Crystals of two elements: mean nearest-neighbour distance and Drude plasma energy

The following 16 crystals of two elements are listed with their mean nearest-neighbour distance and Drude plasma energy, as calculated in VASP with optB86b-vdW.

| crystal | mean nearest-neighbour distance (Å) | Drude plasma energy (eV) |
|---|---|---|
| TaMo (CsCl type) | 2.78 | 8.1 |
| WMo (CsCl type) | 2.74 | 7.5 |
| WSi2 (I4/mmm) | 2.61 | 2.7 |
| TaB2 (P6/mmm) | 2.00 | 9.0 |
| HfN (rock salt) | 2.26 | 9.2 |
| AgRh (P4/mmm) | 2.70 | 6.4 |
| AlRu (CsCl type) | 2.59 | 7.8 |
| AgPt (P4/mmm) | 2.77 | 6.8 |
| VB2 (P6/mmm) | 1.92 | 6.0 |
| MoB2 (P6/mmm) | 1.97 | 8.2 |
| AlIr (CsCl type) | 2.60 | 4.4 |
| AlCo (CsCl type) | 2.46 | 4.0 |
| BePd (CsCl type) | 2.44 | 7.1 |
| InPd (CsCl type) | 2.84 | 7.6 |
| MgAg (CsCl type) | 2.86 | 8.5 |
| ReW (CsCl type) | 2.72 | 8.5 |

For these crystals, mean nearest-neighbour distance and Drude plasma energy are not related in any evident way. Of the crystals listed, HfN has the highest Drude plasma energy and WSi2 the lowest.